**Crystals that contain tellurium: Debye temperature and minimum direct gap**

Listed below are Debye temperature and minimum direct gap of 10 crystals that contain tellurium. Every value was calculated with LDA using CP2K 2026.2.

| crystal | structure | elastic Debye temperature (K) | minimum direct gap (eV) |
|---|---|---|---|
| Zn4TeSe3 | Pmm2 | 269 | 0.913 |
| Zn2TeSe | R3m | 254 | 0.479 |
| Ge2SnTe3 | P3m1 | 237 | 0.499 |
| As4Te4SeS | P2/m | 232 | 0.540 |
| ZnCdTeSe | Pmm2 | 209 | 0.483 |
| ZnCdTe2 | P3m1 | 192 | 0.768 |
| Cd2TeSe | Pmn2_1 | 176 | 0.306 |
| Cd2TeSe | P-4m2 | 174 | 0.344 |
| CdTe | zinc blende | 166 | 0.681 |
| Cs2HgSnTe4 | I-42m | 124 | 1.031 |

- Of the crystals in the table, Zn4TeSe3 has the highest Debye temperature, 269 K, and Cs2HgSnTe4 the lowest Debye temperature, 124 K.
- Across the table, the Debye temperature and the minimum direct gap vary without a clear connection.
- A mean Debye temperature of 231 K belongs to the 4 crystals that contain zinc. For the remaining crystals it is 185 K.